Here we turn to 10 crystals of space group P-3m1, whose elastic constant C13, elastic constant C33 and maximum zone-centre phonon frequency without LO shift were calculated with PET-OMAD-S. All calculations were made in UPET, and the table below sets out the results.

| crystal | C13 (GPa) | C33 (GPa) | max. phonon at Γ, no LO shift (cm⁻¹) |
|---|---|---|---|
| Cs2AlCuCl6 | 5.11 | 46.44 | 348.3 |
| CaCd2As2 | 29.77 | 76.85 | 187.8 |
| Sc3C2Cl | 43.91 | 170.75 | 600.6 |
| CaCd2P2 | 34.06 | 89.08 | 249.5 |
| YGa5N6 | 75.09 | 433.09 | 645.2 |
| BaPb2As2 | 21.95 | 35.94 | 141.2 |
| Al2CdPt | 44.53 | 209.09 | 330.9 |
| CaCd2Sb2 | 24.12 | 66.57 | 166.2 |
| Ta2VC3 | 216.94 | 457.64 | 683.7 |
| AlGa2Bi3 | 40.36 | 82.57 | 166.0 |

The maximum zone-centre phonon frequency without LO shift spans a range from 141.2 cm⁻¹ for BaPb2As2 up to 683.7 cm⁻¹ for Ta2VC3. A higher maximum zone-centre phonon frequency without LO shift mostly goes together with a higher elastic constant C33 in this table, although some crystals depart from this.

One departure from the rule is found in Cs2AlCuCl6, whose maximum zone-centre phonon frequency without LO shift of 348.3 cm⁻¹ is higher than the 166.0 cm⁻¹ of AlGa2Bi3, while its elastic constant C33 of 46.44 GPa is lower than the 82.57 GPa of AlGa2Bi3. Taking the 3 crystals that contain calcium on their own, we find a mean maximum zone-centre phonon frequency without LO shift of 201.2 cm⁻¹. For the remaining crystals the mean is 416.6 cm⁻¹. Along the series CaCd2P2 249.5 cm⁻¹, CaCd2As2 187.8 cm⁻¹, CaCd2Sb2 166.2 cm⁻¹, in which a single element moves down its group, the maximum zone-centre phonon frequency without LO shift goes down with every step.